Calculated minimum direct gaps of crystals of space group R3m

The table lists the minimum direct gaps of 8 crystals of space group R3m, calculated with B3LYP in VASP. Before these calculations, the structures had been relaxed using PBEsol. The mean atomic mass is determined by the formula and is independent of the calculations.

```
crystal      minimum direct gap (eV)  mean atomic mass (u)
ZrGe2SnO6                      4.461                  45.1
CuCSN                          4.132                  30.4
CuSeCN                         3.686                  42.1
AlInP2                         2.805                  50.9
Al3In2P5                       2.782                  46.5
Cd2SnPb2S5                     1.544                  91.8
Cd2SnPb2Te5                    1.376                 139.6
Au2IBr                         0.743                 150.2
```

Of all entries, the largest minimum direct gap belongs to ZrGe2SnO6 (4.461 eV) and the smallest minimum direct gap to Au2IBr (0.743 eV). Crystals with a higher mean atomic mass generally have a smaller minimum direct gap. ZrGe2SnO6 has a higher mean atomic mass than CuCSN (45.1 u against 30.4 u), yet its minimum direct gap is larger, at 4.461 eV against 4.132 eV.